This table contains 10 point defects in crystals that contain tin. Their maximum shift of a host atom and maximum gap near the Fermi level were computed in GPAW 26.7.0 with r2SCAN+D3(BJ).

\begin{tabular}{lrrrr}
\hline
crystal & crystal structure & defect & max. shift of a host atom (Å) & max. gap near the Fermi level (eV) \\
\hline
GeSn2Se6 & P-31m & Se vacancy, cell of 26 atoms & 0.3 & 0.4 \\
HfSnSe4 & P-3m1 & Se vacancy (next to 3 Sn), cell of 23 atoms & 0.6 & 0.4 \\
SnS2 & CdI2 type & Sn interstitial, cell of 28 atoms & 0.4 & 0.5 \\
Sn4Se7S & Pm & Sn vacancy (site 1 of 4), cell of 23 atoms & 2.1 & 0.5 \\
SnSe2 & CdI2 type & Cu interstitial, cell of 28 atoms & 0.3 & 0.5 \\
Sn4SeS7 & Pm & Sn vacancy (site 3 of 4), cell of 23 atoms & 1.3 & 0.7 \\
HfSnSeS3 & P3m1 & S-on-Sn antisite, cell of 24 atoms & 0.4 & 0.8 \\
SnSeS & P6\_3mc & S-on-Sn antisite, cell of 24 atoms & 0.1 & 1.0 \\
HfSnS4 & P-3m1 & S-on-Sn antisite, cell of 24 atoms & 0.1 & 1.4 \\
PtSn3S8 & C2/m & S vacancy (site 3 of 4), cell of 23 atoms & 1.2 & 1.5 \\
\hline
\end{tabular}

In this set, the maximum shift of a host atom and the maximum gap near the Fermi level appear to be unrelated.